Minimum direct gap and effective electron mass in crystals of space group I-4m2 that contain oxygen, calculated values

This entry gives minimum direct gap and effective electron mass for 7 crystals of space group I-4m2 that contain oxygen. The values come from LDA calculations in SIESTA 5.4.2. Structures were relaxed with PBE before these calculations. The mean atomic mass is not a calculated result. It follows from the formula.

```json
[
  {"crystal": "HfTiSi2O8", "minimum direct gap (eV)": 2.557, "mean atomic mass (u)": 34.21, "electron mass (mₑ)": 3.10},
  {"crystal": "ZrHfSi2O8", "minimum direct gap (eV)": 4.811, "mean atomic mass (u)": 37.82, "electron mass (mₑ)": 1.93},
  {"crystal": "ZrHfGe2O8", "minimum direct gap (eV)": 3.728, "mean atomic mass (u)": 45.25, "electron mass (mₑ)": 0.48},
  {"crystal": "HfSi2SnO8", "minimum direct gap (eV)": 2.276, "mean atomic mass (u)": 40.11, "electron mass (mₑ)": 0.42},
  {"crystal": "ZrSi2GeO8", "minimum direct gap (eV)": 0.953, "mean atomic mass (u)": 29.00, "electron mass (mₑ)": 0.37},
  {"crystal": "HfSi2GeO8", "minimum direct gap (eV)": 1.046, "mean atomic mass (u)": 36.27, "electron mass (mₑ)": 0.36},
  {"crystal": "HfGe2SnO8", "minimum direct gap (eV)": 1.785, "mean atomic mass (u)": 47.54, "electron mass (mₑ)": 0.28}
]
```

HfTiSi2O8 has the largest effective electron mass in the table, 3.10 mₑ. HfGe2SnO8 has the smallest effective electron mass, 0.28 mₑ. The minimum direct gap follows the effective electron mass in most cases. A larger effective electron mass tends to mean a larger minimum direct gap. ZrSi2GeO8 goes against this: its effective electron mass is larger than that of HfGe2SnO8 (0.37 mₑ against 0.28 mₑ), yet its minimum direct gap is smaller (0.953 eV against 1.785 eV). Crystals that contain germanium number 4. On average their effective electron mass is 0.37 mₑ. For the remaining crystals it is 1.82 mₑ. The calculations say nothing about whether all these crystals can be made. Several are hypothetical.